# Fermi velocity and density of states near the Fermi level of crystals that contain platinum

Let us work through a set of 13 crystals that contain platinum. Their Fermi velocity and density of states near the Fermi level were calculated with VASP 6.6.1 at the r2SCAN level and are listed below. All crystal structures were first relaxed with PBEsol, and the calculations were then done on those structures. The mean atomic mass is not a result of the calculations. It follows directly from the chemical formula.

```
crystal                mean Fermi velocity (×10⁵ m/s)  DOS within 0.2 eV of the Fermi level (states/eV per atom)  mean atomic mass (u)
FeCoNiPt (Pmm2)                                 3.191                                                       0.82                  92.1
Cu2Pt (Immm)                                    6.952                                                       0.38                 107.4
GaCuAgPt (Pmmm)                                 7.333                                                       0.37                 109.1
PdPtSi (half-Heusler)                           8.175                                                       0.52                 109.9
InCuAgPt (Pmmm)                                 8.154                                                       0.36                 120.3
TiPt (Pmma)                                     3.806                                                       0.83                 121.5
Pd3Pt (R-3m)                                    3.131                                                       1.84                 128.6
CuPt (CsCl type)                                3.325                                                       0.99                 129.3
TaPtSi (half-Heusler)                           2.691                                                       1.15                 134.7
FePdPt2 (I4/mmm)                                3.900                                                       0.68                 138.1
PtTe (R-3m)                                     8.561                                                       0.44                 161.3
LuPt3 (Cu3Au type)                              4.268                                                       0.64                 190.1
PtIr (Pmmn)                                     4.184                                                       1.04                 193.7
```

Here the two properties run against each other: where the density of states near the Fermi level is higher, the Fermi velocity is usually lower. An exception appears with PtIr and FeCoNiPt. Although PtIr has the higher density of states near the Fermi level (1.04 states/eV per atom against 0.82 states/eV per atom), its Fermi velocity of 4.184 ×10⁵ m/s is higher than the 3.191 ×10⁵ m/s of FeCoNiPt. A further exception is found with PdPtSi and Cu2Pt. Of the two, PdPtSi has the higher density of states near the Fermi level, 0.52 states/eV per atom compared with 0.38 states/eV per atom for Cu2Pt, but its Fermi velocity is higher, at 8.175 ×10⁵ m/s against 6.952 ×10⁵ m/s. The Fermi velocity ranges from 2.691 ×10⁵ m/s for TaPtSi up to 8.561 ×10⁵ m/s for PtTe.